# Crystals of space group Pmn2_1: calculated minimum direct gap and mean nearest-neighbour distance

This table reports calculated minimum direct gap and mean nearest-neighbour distance for 14 crystals of space group Pmn2_1. The calculations used PBE+D3(BJ) in VASP.

| crystal | minimum direct gap (eV) | mean nearest-neighbour distance (Å) |
|---|---|---|
| Sb4Se5S | 0.84 | 2.6564 |
| LiSbBr2F2 | 2.85 | 2.2395 |
| GaInSe2 | 0.47 | 2.5096 |
| AgSbBr2F2 | 1.95 | 2.3678 |
| Al2PCl | 1.79 | 2.2508 |
| GaAlN2 | 2.90 | 1.9022 |
| AlHO2 | 5.97 | 1.3605 |
| In2PBr | 0.93 | 2.6646 |
| Bi2Se2ICl | 1.61 | 2.8596 |
| WMoTeSe3 | 0.90 | 2.5628 |
| MgZnO2 | 1.80 | 1.9530 |
| Sn2SeS3 | 0.81 | 2.6065 |
| NaSbTeSe | 0.27 | 2.7797 |
| VAsO5 | 1.77 | 1.7151 |

- Crystals with a larger mean nearest-neighbour distance tend to have a smaller minimum direct gap.
- Bi2Se2ICl and GaInSe2 run counter to this trend. The mean nearest-neighbour distance is 2.8596 Å for Bi2Se2ICl and 2.5096 Å for GaInSe2, whereas the minimum direct gap is 1.61 eV and 0.47 eV, so that the minimum direct gap of Bi2Se2ICl is larger despite its larger mean nearest-neighbour distance.
- Likewise, LiSbBr2F2 has a larger mean nearest-neighbour distance than VAsO5 (2.2395 Å and 1.7151 Å, respectively), while the minimum direct gap of LiSbBr2F2 (2.85 eV) is larger than that of VAsO5 (1.77 eV).
- The mean nearest-neighbour distance ranges from 1.3605 Å for AlHO2 to 2.8596 Å for Bi2Se2ICl.

The calculations say nothing about whether all of these crystals can be made, and some of them exist only on paper.